# Computed volume per atom, Young's modulus and elastic constant C44 of crystals of 5 elements

Calculated with MACE-MPA-0 in MACE, the volume per atom, Young's modulus and elastic constant C44 of 10 crystals of 5 elements are collected in the table below.

| crystal | structure | volume per atom (Å³) | Young's modulus (GPa) | C44 (GPa) |
|---|---|---|---|---|
| BaSrTiSnO6 | F-43m | 13.380 | 233.0 | 95.3 |
| KBaNbSnO6 | F-43m | 13.982 | 219.6 | 83.8 |
| SrNbCrPbO6 | F-43m | 13.082 | 208.7 | 81.2 |
| YAlGaBiO6 | R3 | 11.602 | 180.6 | 64.9 |
| BaSrTaSnO6 | P4/mmm | 14.546 | 164.8 | 59.2 |
| Ti3Ag2P6TeO24 | R3 | 13.736 | 103.2 | 41.9 |
| CeCu2BiSe2O2 | P4mm | 17.763 | 68.2 | 15.4 |
| AlGa2SbAs2N2 | P3m1 | 17.821 | 51.1 | 14.4 |
| Tl2SnBiAsS6 | P3 | 27.927 | 26.7 | 6.6 |
| Na2SnBiAsS6 | P3 | 24.653 | 26.1 | 4.0 |

Crystals with a larger volume per atom mostly have a lower Young's modulus. Compared with YAlGaBiO6, BaSrTiSnO6 has the larger volume per atom (13.380 Å³ against 11.602 Å³), yet its Young's modulus, at 233.0 GPa against 180.6 GPa, is higher.